**Crystals of space group P6_3/mcm: volume per atom and band gap**

For 10 crystals of space group P6_3/mcm, the volume per atom and band gap were calculated with PBEsol, using VASP. The results are given in the following table.

| crystal | volume per atom (Å³) | band gap (eV) |
|---|---|---|
| Li2CO3 | 8.0 | 3.6 |
| Na2CO3 | 10.9 | 4.2 |
| K2CO3 | 14.8 | 4.3 |
| Rb2CO3 | 17.0 | 3.8 |
| Zr3Ti2Ge3 | 17.7 | 0.0 |
| Nb5As6 | 18.2 | 0.0 |
| Hf3Nb2Al3 | 18.4 | 0.0 |
| Cs2CO3 | 19.9 | 3.3 |
| La5Sn3 | 32.8 | 0.0 |
| Ba3N | 42.4 | 0.0 |

Averaged over the 5 crystals that contain oxygen, the band gap is 3.8 eV, against 0.0 eV for the remaining crystals. The data indicate that a smaller volume per atom is usually found alongside a larger band gap. Cs2CO3 and Zr3Ti2Ge3 do not follow the tendency. The band gap is 3.3 eV for Cs2CO3 and 0.0 eV for Zr3Ti2Ge3, so larger for Cs2CO3, while the volume per atom of Cs2CO3 (19.9 Å³) is larger than that of Zr3Ti2Ge3 (17.7 Å³).